## Crystals that contain magnesium: density, Young's modulus, mean nearest-neighbour distance and transverse speed of sound

Below are 11 crystals that contain magnesium with their density, Young's modulus, mean nearest-neighbour distance and transverse speed of sound. Each value was computed in UPET 0.3.1 at the PET-OMat-S level.

```
crystal      structure  density (g/cm³)  Young's modulus (GPa)  mean nearest-neighbour distance (Å)  transverse speed of sound (km/s)
Mg3Ag2Te4        P-43m            4.649                     21                               2.8422                              1.26
Mg5HgTe5S           Cm            4.205                     34                               2.7127                              1.75
YMg              P-6m2            3.302                     40                               3.3287                              2.16
MgCd3HgSe5          Cm            5.395                     41                               2.6519                              1.68
MgCu2SnTe4         I-4            5.281                     44                               2.6552                              1.78
MgZn3Cd3Se7        R3m            4.927                     51                               2.5458                              1.98
Mg2Cd2Te3Se       Pmmm            5.737                     68                               2.9285                              2.16
MgCdCu2O4         P3m1            5.237                     71                               2.0123                              2.20
Mg6Te5Se          C2/m            4.644                     80                               2.8811                              2.65
Mg3ZnSe4         Pm-3m            4.582                     96                               2.7402                              2.92
MgMn6InC2        Fm-3m            6.849                    163                               2.1164                              3.07
```

Of all entries, MgMn6InC2 shows the highest transverse speed of sound, 3.07 km/s. At the other end is Mg3Ag2Te4, with 1.26 km/s. A higher transverse speed of sound usually goes with a higher Young's modulus in this table. YMg goes against this. Its transverse speed of sound is higher than that of MgCu2SnTe4 (2.16 km/s against 1.78 km/s). Yet its Young's modulus is lower (40 GPa against 44 GPa).